# Calculated mean nearest-neighbour distances of crystals of space group P4/mmm that contain antimony

For 9 crystals of space group P4/mmm that contain antimony, we calculated the mean nearest-neighbour distances with PET-OMat-S, using UPET 0.3.1. The results are collected in the table below. The mean atomic mass is listed for reference and follows from the formula, not from any calculation.

| crystal | mean nearest-neighbour distance (Å) | mean atomic mass (u) |
|---|---|---|
| SnSb | 3.076 | 120 |
| LiSbTe2 | 3.047 | 96 |
| Ba6SbPN2 | 2.971 | 100 |
| MnPd2Sb | 2.831 | 97 |
| Sr6SbPN2 | 2.779 | 71 |
| Ga2SbP | 2.760 | 73 |
| Ca6SbPN2 | 2.587 | 42 |
| Mg6SbPN2 | 2.301 | 33 |
| Sr2VSbO6 | 2.156 | 44 |

In most cases, the crystal with the larger mean nearest-neighbour distance also has the higher mean atomic mass. Compare LiSbTe2 and Ba6SbPN2: LiSbTe2 has a larger mean nearest-neighbour distance, 3.047 Å against 2.971 Å, and still its mean atomic mass of 96 u is lower than the 100 u of Ba6SbPN2. The largest mean nearest-neighbour distance belongs to SnSb, at 3.076 Å. The smallest belongs to Sr2VSbO6, at 2.156 Å.